Computed substitution energy and distance to the site's neighbours of phosphorus-doped crystals that contain sulfur

Below are the substitution energy and distance to the site's neighbours of 8 phosphorus-doped crystals that contain sulfur. All values come from r2SCAN calculations run in VASP.

```
crystal      crystal structure                            defect  substitution energy (eV)  mean distance to neighbours (Å)
Y2CS                      R-3m         P-doped, cell of 28 atoms                     -2.22                             2.72
Hf3Te2Se2S2                  –  P-doped, sheet, cell of 27 atoms                      0.77                             2.51
Sn2TeS                    R-3m         P-doped, cell of 28 atoms                      1.11                             2.84
ZrHfTaS6                     –  P-doped, sheet, cell of 27 atoms                      1.90                             2.52
Cd4Hg2Se5S                P3m1         P-doped, cell of 36 atoms                      2.07                             2.49
ZnCd4Se2S3                 R3m         P-doped, cell of 30 atoms                      2.54                             2.50
ZnS                   wurtzite         P-doped, cell of 36 atoms                      2.72                             2.31
Mg2Zn2Se3S                P3m1         P-doped, cell of 32 atoms                      3.39                             2.45
```

P-doped Sn2TeS shows the largest distance to the site's neighbours in the table (2.84 Å). The smallest distance to the site's neighbours belongs to P-doped ZnS (2.31 Å). There is an inverse tendency: where the substitution energy is higher, the distance to the site's neighbours is usually smaller. One exception is P-doped Sn2TeS compared with P-doped Y2CS. Its substitution energy of 1.11 eV exceeds the -2.22 eV of P-doped Y2CS, while its distance to the site's neighbours of 2.84 Å is larger than the 2.72 Å of P-doped Y2CS. Of the crystals listed, 3 contain zinc. Their mean distance to the site's neighbours is 2.42 Å, while the others average 2.62 Å.

Only neutral defects are considered, and atoms are exchanged with the pure elements in the energies given.